Calculated density of states near the Fermi level and volume per atom for crystals that contain sulfur

For 12 crystals that contain sulfur, the table reports the density of states near the Fermi level and volume per atom, computed at the PBE level in SIESTA. PBE usually gives volumes slightly larger than measured, and so densities slightly too low.

| crystal | DOS within 0.2 eV of the Fermi level (states/eV per atom) | volume per atom (Å³) |
|---|---|---|
| Ti3P2S3 (P-62m) | 0.277 | 17.101 |
| BaNiS2 (P4/nmm) | 0.547 | 21.706 |
| Cu3CS (Pmmm) | 0.693 | 12.877 |
| HfWS8 (P422) | 0.299 | 19.377 |
| Na6GeS (P-6m2) | 0.274 | 26.221 |
| AuS (rock salt) | 0.468 | 18.230 |
| MoSnS4 (Cmmm) | 0.565 | 22.005 |
| NbS2 (I4_1/amd) | 0.386 | 19.387 |
| NiS (R3m) | 0.519 | 14.012 |
| TaNbS5 (Pm) | 0.581 | 24.528 |
| Cs2BaZrS4 (P-3m1) | 0.852 | 31.324 |
| WSnS4 (Cmmm) | 0.496 | 22.105 |

No systematic connection between the volume per atom and the density of states near the Fermi level is apparent in these data. Cs2BaZrS4 shows the largest volume per atom in the set, 31.324 Å³, while Cu3CS shows the smallest, 12.877 Å³.